I calculated the formation energy and net spin moment per atom of 16 crystals that contain chromium with PBE+U. The program used was VASP. The results are collected in the table. The calculations did not produce the mean atomic mass. It was worked out from the formula.

```json
[
  {"crystal": "Mg2MnCrF10", "structure": "P2_1/c", "formation energy (eV/atom)": -3.29, "mean atomic mass (u)": 24.7, "net moment per atom (μB)": 0.500},
  {"crystal": "Ta2VCrO8", "structure": "Cmmm", "formation energy (eV/atom)": -2.97, "mean atomic mass (u)": 49.4, "net moment per atom (μB)": 0.000},
  {"crystal": "Rb3CrF7", "structure": "P4/mbm", "formation energy (eV/atom)": -2.96, "mean atomic mass (u)": 40.1, "net moment per atom (μB)": 0.182},
  {"crystal": "LiLaCrO4", "structure": "P4/nmm", "formation energy (eV/atom)": -2.75, "mean atomic mass (u)": 37.4, "net moment per atom (μB)": 0.000},
  {"crystal": "RbCrTlF6", "structure": "Imma", "formation energy (eV/atom)": -2.74, "mean atomic mass (u)": 50.6, "net moment per atom (μB)": 0.308},
  {"crystal": "RbNb2CrO7", "structure": "Pmc2_1", "formation energy (eV/atom)": -2.68, "mean atomic mass (u)": 39.6, "net moment per atom (μB)": 0.273},
  {"crystal": "Mg4Cr2O7", "structure": "Cmce", "formation energy (eV/atom)": -2.55, "mean atomic mass (u)": 24.1, "net moment per atom (μB)": 0.000},
  {"crystal": "SrLi2CrO4", "structure": "P3_121", "formation energy (eV/atom)": -2.48, "mean atomic mass (u)": 27.2, "net moment per atom (μB)": 0.250},
  {"crystal": "Ba3CrIr2O9", "structure": "P6_3/mmc", "formation energy (eV/atom)": -2.25, "mean atomic mass (u)": 66.2, "net moment per atom (μB)": 0.002},
  {"crystal": "Cr2MoO6", "structure": "Aea2", "formation energy (eV/atom)": -2.07, "mean atomic mass (u)": 32.9, "net moment per atom (μB)": 0.667},
  {"crystal": "CrWO5", "structure": "P4/n", "formation energy (eV/atom)": -1.94, "mean atomic mass (u)": 45.1, "net moment per atom (μB)": 0.286},
  {"crystal": "Cs2Li3CrO4", "structure": "Ibam", "formation energy (eV/atom)": -1.91, "mean atomic mass (u)": 40.3, "net moment per atom (μB)": 0.300},
  {"crystal": "MnCr2Bi3O9", "structure": "Cmc2_1", "formation energy (eV/atom)": -1.82, "mean atomic mass (u)": 62.0, "net moment per atom (μB)": 0.667},
  {"crystal": "NaCrRhO4", "structure": "Imma", "formation energy (eV/atom)": -1.80, "mean atomic mass (u)": 34.6, "net moment per atom (μB)": 0.000},
  {"crystal": "K3CrCuO4", "structure": "Cmcm", "formation energy (eV/atom)": -1.57, "mean atomic mass (u)": 33.0, "net moment per atom (μB)": 0.444},
  {"crystal": "CrNi6O8", "structure": "R-3m", "formation energy (eV/atom)": -1.38, "mean atomic mass (u)": 35.5, "net moment per atom (μB)": 0.133}
]
```

There is no obvious pattern linking the net spin moment per atom to the formation energy in these data.